**Values of band gap and formation energy for a set of crystals of space group C2/m that contain oxygen**

For 13 crystals of space group C2/m that contain oxygen, the band gap and formation energy given here were obtained from calculations with PBEsol, performed in Quantum ESPRESSO. A note on the mass column. No calculation is needed for it. It comes from the chemical formula alone.

| crystal | band gap (eV) | mean atomic mass (u) | formation energy (eV/atom) |
|---|---|---|---|
| MgHfO3 | 4.383 | 50.2 | −3.2135 |
| Ti3GeO8 | 1.414 | 28.7 | −2.7679 |
| RbTaO3 | 3.592 | 62.9 | −2.6852 |
| KSc2AgO4 | 2.317 | 37.6 | −2.5211 |
| Sr4RhSbO8 | 0.000 | 50.2 | −2.2465 |
| HfW3O8 | 0.000 | 71.5 | −2.2381 |
| Mg2Mn3O8 | 0.751 | 26.3 | −2.1193 |
| LiFeO2 | 0.000 | 23.7 | −1.5983 |
| MgZn6O7 | 1.214 | 37.8 | −1.5670 |
| Li5In3O4 | 0.000 | 36.9 | −1.2003 |
| SnPb2O6 | 0.000 | 69.9 | −1.0828 |
| AlCo2AuO4 | 0.000 | 50.7 | −1.0639 |
| AlCo2AgO4 | 0.000 | 39.6 | −1.0323 |

The formation energy and the band gap tend to move in opposite directions in this table. A crystal with a higher formation energy will most often have a smaller band gap. A few may break the pattern. Not every pair follows the trend. For MgZn6O7 the formation energy is −1.5670 eV/atom and the band gap is 1.214 eV. For Sr4RhSbO8 they are −2.2465 eV/atom and 0.000 eV. So MgZn6O7 has the higher formation energy, but its band gap is larger. Which crystal has the highest formation energy? It is AlCo2AgO4, at −1.0323 eV/atom. The lowest belongs to MgHfO3, at −3.2135 eV/atom.